Calculated minimum direct gaps for crystals that contain magnesium

Here are minimum direct gaps for 12 crystals that contain magnesium. None of these are measured. They were calculated with HSE06@PBE in GPAW 26.7.0. The atomic positions and cells were first relaxed with PBEsol. Note on the mass column: it is taken from the formula, not from the calculations.

| crystal | minimum direct gap (eV) | mean atomic mass (u) |
|---|---|---|
| MgNb2O6 (P2_1/c) | 5.30 | 34.01 |
| Mg3SbH3 (Pm-3m) | 2.36 | 28.24 |
| MgHfO3 (R3c) | 7.05 | 50.16 |
| MgSe (wurtzite) | 3.56 | 51.64 |
| Mg4PNCl2 (I-4m2) | 2.78 | 26.64 |
| MgCd2Se3 (I-4m2) | 2.02 | 81.01 |
| BaSrMgTeO6 (F-43m) | 4.03 | 47.28 |
| Mg2N2O7 (C2/m) | 1.94 | 17.15 |
| Mg4SiGeO8 (P3m1) | 5.82 | 23.28 |
| MgSiN2 (P3m1) | 3.01 | 20.10 |
| MgHg2S3 (Pmn2_1) | 1.21 | 86.94 |
| Mg4Te3Se (Pm) | 2.87 | 69.87 |

Mean atomic mass does not tell us much about minimum direct gap here. There is no clear pattern. The largest minimum direct gap in the table belongs to MgHfO3. The smallest belongs to MgHg2S3.